Using UPET with PET-OMat-S, I obtained surface energy and mean nearest-neighbour distance for 11 films with (001) faces. These are listed in the table.

```
crystal        crystal structure    film  surface energy (J/m²)  mean nearest-neighbour distance (Å)
Y(001)                       fcc   5.0 Å                  0.776                                3.456
AuSn4(001)                  Ccce  13.0 Å                  0.416                                2.833
GeTe(001)                 P4/nmm   8.8 Å                  0.119                                2.803
Li9Al4(001)                  P-1  10.3 Å                  0.660                                2.705
TiW4(001)                   C2/m   8.2 Å                  3.598                                2.613
Al5Co(001)                  P2/m  13.0 Å                  0.789                                2.585
AlCo2Cu2(001)             I4/mmm   7.3 Å                  1.617                                2.460
Fe(001)                      bcc   7.2 Å                  2.668                                2.453
AlNi(001)                  P2_13   4.6 Å                  1.788                                2.355
FeSi(001)                  P2_13   4.5 Å                  1.921                                2.274
Fe2MoB4(001)                Immm  12.6 Å                  2.394                                1.940
```

The mean nearest-neighbour distance and the surface energy tend to move in opposite directions: a larger mean nearest-neighbour distance usually comes with a lower surface energy. An exception is TiW4(001): its mean nearest-neighbour distance (2.613 Å) is larger than that of AlNi(001) (2.355 Å), yet its surface energy (3.598 J/m²) is higher than that of AlNi(001) (1.788 J/m²).

A pair with similar mean nearest-neighbour distance but distinct surface energy is TiW4(001) (2.613 Å, 3.598 J/m²) and Al5Co(001) (2.585 Å, 0.789 J/m²). For the 3 crystals that contain iron, the surface energy averages 2.328 J/m². For all other crystals in the table it averages 1.220 J/m².